Table of effective hole mass and effective electron mass for crystals that contain rhenium

For 6 crystals that contain rhenium, I calculated the effective hole mass and effective electron mass with PBE in GPAW, and the results are in the table below.

| crystal | structure | hole mass (mₑ) | electron mass (mₑ) |
|---|---|---|---|
| BaCaRe2H18 | P-3m1 | 0.668 | 1.560 |
| CsReS4 | I4_1/amd | 1.117 | 0.950 |
| CaReH9 | P6_3/mmc | 0.570 | 1.581 |
| SrReH9 | P6_3/mmc | 0.641 | 1.428 |
| TlReS4 | I4_1/amd | 0.801 | 0.741 |
| CsReSe4 | I4_1/amd | 0.732 | 0.743 |

Looking at effective hole mass, CsReS4 comes out highest at 1.117 mₑ and CaReH9 lowest at 0.570 mₑ. Where the effective hole mass is larger, the effective electron mass tends to be smaller. Against this, BaCaRe2H18 has a larger effective hole mass than SrReH9 (0.668 mₑ against 0.641 mₑ), while its effective electron mass is larger: 1.560 mₑ against 1.428 mₑ. Taking the 3 crystals that contain hydrogen, the mean effective hole mass is 0.626 mₑ, against 0.883 mₑ for the rest.